**Point defects in crystals that contain tungsten and their calculated change in volume per atom and distance to the site's neighbours**

Listed below are the change in volume per atom and distance to the site's neighbours of 12 point defects in crystals that contain tungsten, as calculated using PET-OMat-S and the UPET 0.3.1 code.

```
crystal,crystal structure,defect,change in volume (%),mean distance to neighbours (Å)
Ba2CaWO6,I4/m,"K-doped, cell of 30 atoms",-0.01,3.055
Al5PtW2,P4/mmm,"Zn-doped, cell of 32 atoms",-0.22,2.823
WSi2,I4/mmm,10% Fe,0.44,2.621
TaWAs2,Pmm2,12.5% Nb,0.06,2.613
FeW3,Fm-3m,"Cu-doped, cell of 32 atoms",-0.83,2.596
WP,WC type,12.5% S,0.00,2.469
WB,I4_1/amd,12.5% Ta,0.88,2.384
WB2,P6_3/mmc,8.33% Ta,0.49,2.367
WP2,Cmc2_1,"Se-doped, cell of 36 atoms",0.86,2.300
NbW2Mo2C5,P3m1,"Ti-doped, cell of 40 atoms",-0.08,2.233
Ti3WC4,R-3m,16.7% V,-1.31,2.117
Re2WO9,P4/mmm,5.56% N,0.76,1.893
```

The largest distance to the site's neighbours in the table is that of K-doped Ba2CaWO6, at 3.055 Å, whereas Re2WO9 with 5.56% N, at 1.893 Å, has the smallest. In the present data, the change in volume per atom gives no reliable indication of the distance to the site's neighbours.